# Mean nearest-neighbour distance, ionisation energy and surface energy of films that contain tellurium

The mean nearest-neighbour distance, ionisation energy and surface energy given below for 14 films that contain tellurium come from calculations with r2SCAN in GPAW.

```
crystal            crystal structure    film  mean nearest-neighbour distance (Å)  ionisation energy (eV)  surface energy (J/m²)
Cs2TeCl6(111)                  Fm-3m   6.0 Å                                 2.79                     6.2                   0.08
K2Te(111)               antifluorite   4.8 Å                                 3.52                     3.5                   0.16
CdHgTeS(11-20)                  P3m1   6.6 Å                                 2.56                     5.8                   0.19
Sc2GeTe4(100)                  I-4m2   5.9 Å                                 2.77                     5.1                   0.20
SnPb2Te2Se(11-20)              P-3m1   4.4 Å                                 2.88                     4.7                   0.20
ZnCdTe2(11-20)                  P3m1   8.8 Å                                 2.65                     5.6                   0.22
Cd2HgTeS2(11-20)                P3m1   4.3 Å                                 2.52                     5.8                   0.23
GeSnTe2(010)                      Cm   8.6 Å                                 2.82                     4.9                   0.23
CdTe(11-20)                 wurtzite  11.5 Å                                 2.79                     5.6                   0.24
MgCdHgTe3(010)                  Imm2   9.2 Å                                 2.77                     5.6                   0.27
ZnCd2TeSe2(11-20)               P3m1   4.4 Å                                 2.51                     5.9                   0.29
SrCaTe2(110)                  P4/mmm  12.9 Å                                 3.22                     4.8                   0.33
MgTe(10-10)                 wurtzite  15.8 Å                                 2.76                     6.1                   0.35
GeTe(11-20)                      R3m   6.3 Å                                 2.65                     5.1                   0.37
```

Across the table, the mean nearest-neighbour distance ranges from 2.51 Å for ZnCd2TeSe2(11-20) to 3.52 Å for K2Te(111). On the whole, crystals with a higher ionisation energy tend to have a smaller mean nearest-neighbour distance, although the trend is not without exceptions. Cs2TeCl6(111) and ZnCdTe2(11-20) run against this tendency. Although the ionisation energy of Cs2TeCl6(111) is higher, 6.2 eV as against 5.6 eV, its mean nearest-neighbour distance (2.79 Å) is larger than that of ZnCdTe2(11-20) (2.65 Å).